Below are 6 crystals that contain scandium with their shear modulus, elastic constant C11, elastic constant C44 and elastic constant C12. Each value was calculated in VASP with r2SCAN+SOC.

```
crystal,structure,shear modulus (GPa),C11 (GPa),C44 (GPa),C12 (GPa)
Sc2AlInN4,P4/mmm,143.3,427.21,161.08,67
ScIn3,Cu3Au type,25.0,102.12,23.03,45
ScN,rock salt,169.0,423.12,178.18,111
ScAl3,Cu3Au type,77.8,193.22,80.16,44
ScF3,ReO3 type,43.5,259.98,18.39,19
Sc2AlGaN4,P4/mmm,163.1,466.78,187.64,57
```

Sorting by elastic constant C44 roughly sorts by shear modulus too. Crystals with a higher elastic constant C44 mostly have a higher shear modulus. Compare ScIn3 and ScF3. ScIn3 has the higher elastic constant C44, 23.03 GPa against 18.39 GPa. But its shear modulus is lower, 25.0 GPa against 43.5 GPa. The elastic constant C44 is highest for Sc2AlGaN4 and lowest for ScF3. The values are 187.64 GPa and 18.39 GPa.